Each of the 16 point defects in crystals that contain oxygen below was calculated with SevenNet-l3i5 in SevenNet 0.13.0, and the table gives the resulting outward shift of the neighbours, defect formation energy and maximum shift of a host atom.

\begin{tabular}{lrrrrr}
\hline
crystal & crystal structure & defect & mean outward shift of neighbours (Å) & defect formation energy (eV) & max. shift of a host atom (Å) \\
\hline
ZrHfCd2O6 & R3 & Zr-on-Cd antisite (site 2 of 2), cell of 30 atoms & -0.340 & -3.0 & 0.495 \\
AlIn3O6 & R3 & Al-on-In antisite (site 1 of 3), cell of 40 atoms & -0.175 & -2.7 & 0.232 \\
MgZn3O4 & I-42m & Mg-on-Zn antisite (site 1 of 2), cell of 32 atoms & -0.020 & -2.4 & 0.020 \\
LaYAl2O6 & R32 & La-on-Y antisite, cell of 40 atoms & 0.103 & -0.2 & 0.103 \\
LaYO3 & R32 & La-on-Y antisite, cell of 40 atoms & 0.090 & 0.2 & 0.137 \\
Y2ScAlO6 & R3 & Sc-on-Y antisite (site 2 of 2), cell of 40 atoms & -0.095 & 0.4 & 0.160 \\
Mg2BiO4 & spinel & O vacancy, cell of 27 atoms & 0.130 & 0.7 & 0.250 \\
MgZnO2 & P4/mmm & Zn vacancy, cell of 31 atoms & 0.124 & 3.5 & 0.131 \\
IrO2 & – & O vacancy, sheet, cell of 35 atoms & 0.036 & 3.6 & 0.066 \\
GeSnO4 & I4\_1md & O vacancy (next to 1 Ge and 2 Sn), cell of 35 atoms & -0.153 & 3.9 & 0.669 \\
ScInO3 & R-3 & In-on-Sc antisite, cell of 40 atoms & 0.054 & 4.9 & 0.071 \\
CaCuO2 & P4/mmm & Ca vacancy, cell of 31 atoms & 0.140 & 6.7 & 0.149 \\
YTaO4 & P2/c & O vacancy (3-fold site), cell of 23 atoms & 0.023 & 6.9 & 0.083 \\
Al4SiO8 & C2/m & Al vacancy (4-fold site), cell of 25 atoms & 0.144 & 11.5 & 0.183 \\
Y2TeO6 & R-3 & Y vacancy, cell of 35 atoms & 0.195 & 13.1 & 0.293 \\
La2Ti2SiO9 & C2/m & Ti vacancy (site 1 of 2), cell of 27 atoms & 0.167 & 14.1 & 0.290 \\
\hline
\end{tabular}

As a tendency, the crystals with the higher defect formation energies are also those with the larger outward shifts of the neighbours, with some exceptions. One case against the tendency: the O vacancy in GeSnO4 has a defect formation energy of 3.9 eV and the La-on-Y antisite in LaYAl2O6 one of -0.2 eV, but the outward shift of the neighbours of the O vacancy in GeSnO4 (-0.153 Å) is smaller than that of the La-on-Y antisite in LaYAl2O6 (0.103 Å). The defect formation energy ranges from -3.0 eV for the Zr-on-Cd antisite in ZrHfCd2O6 up to 14.1 eV for the Ti vacancy in La2Ti2SiO9. Defect energies are given for neutral defects, with atoms exchanged with the pure elements.